The minimum direct gaps of 8 crystals of two elements were calculated with rSCAN in Quantum ESPRESSO, and the results are collected in the following table. All values refer to crystal structures that had been relaxed with r2SCAN+D3(BJ) in an earlier step. The mean atomic mass is included for reference. It is derived from the formula rather than from the calculations.

\begin{tabular}{lrrr}
\hline
crystal & structure & mean atomic mass (u) & minimum direct gap (eV) \\
\hline
CuI & zinc blende & 95.2 & 1.72 \\
CuI & P-3m1 & 95.2 & 2.10 \\
CuI & rock salt & 95.2 & 1.74 \\
TiBr4 & C2/c & 73.5 & 2.07 \\
HfS3 & P2\_1/m & 68.7 & 1.35 \\
ZrS3 & P2\_1/m & 46.9 & 1.56 \\
TiS3 & P2\_1/m & 36.0 & 0.53 \\
BeCl2 & Ibam & 26.6 & 7.31 \\
\hline
\end{tabular}

A comparison of the mean atomic mass and minimum direct gap columns reveals no consistent trend. Among the entries, 3 crystals contain sulfur. Their mean minimum direct gap is 1.15 eV, against 2.99 eV for the rest of the table. Replacing one element successively by those below it in its group does not shift the minimum direct gap consistently in one direction (TiS3 0.53 eV, ZrS3 1.56 eV, HfS3 1.35 eV). No crystal in the table exceeds the minimum direct gap of BeCl2 (7.31 eV), and none falls below that of TiS3 (0.53 eV).